Band gaps for a set of crystals that contain lead

Using VASP 6.6.1 with r2SCAN0, we calculated the band gaps of 6 crystals that contain lead. Here are the numbers. All calculations start from structures relaxed with r2SCAN. The mean atomic mass needs no calculation of this kind, since the formula fixes it.

| crystal | band gap (eV) | mean atomic mass (u) |
|---|---|---|
| TlPbCl3 (Pnma) | 4.700 | 103.6 |
| BaSn2PbO6 (P4/mmm) | 3.955 | 67.8 |
| BaZr2PbO6 (P4/mmm) | 5.673 | 62.3 |
| TlPbI3 (Pnma) | 3.906 | 158.5 |
| Pb5Te2Se3 (R-3m) | 1.660 | 152.8 |
| TlPbBr3 (Pnma) | 4.168 | 130.3 |

As a rule of thumb for this table, the larger the band gap, the lower the mean atomic mass, although the trend is not strict. The trend does not hold for TlPbCl3 and BaSn2PbO6. The band gap is 4.700 eV for TlPbCl3 and 3.955 eV for BaSn2PbO6, while the mean atomic mass is 103.6 u for TlPbCl3, which is higher than the 67.8 u of BaSn2PbO6. Of all the crystals listed, BaZr2PbO6 has the largest band gap at 5.673 eV, while Pb5Te2Se3 has the smallest at 1.660 eV. For BaSn2PbO6 the band gap is 3.955 eV and for TlPbI3 it is 3.906 eV, which is nearly the same. The mean atomic masses differ clearly, though, at 67.8 u and 158.5 u. For the series TlPbCl3 4.700 eV, TlPbBr3 4.168 eV, TlPbI3 3.906 eV, replacing the element with the next one down the group lowers the band gap every time.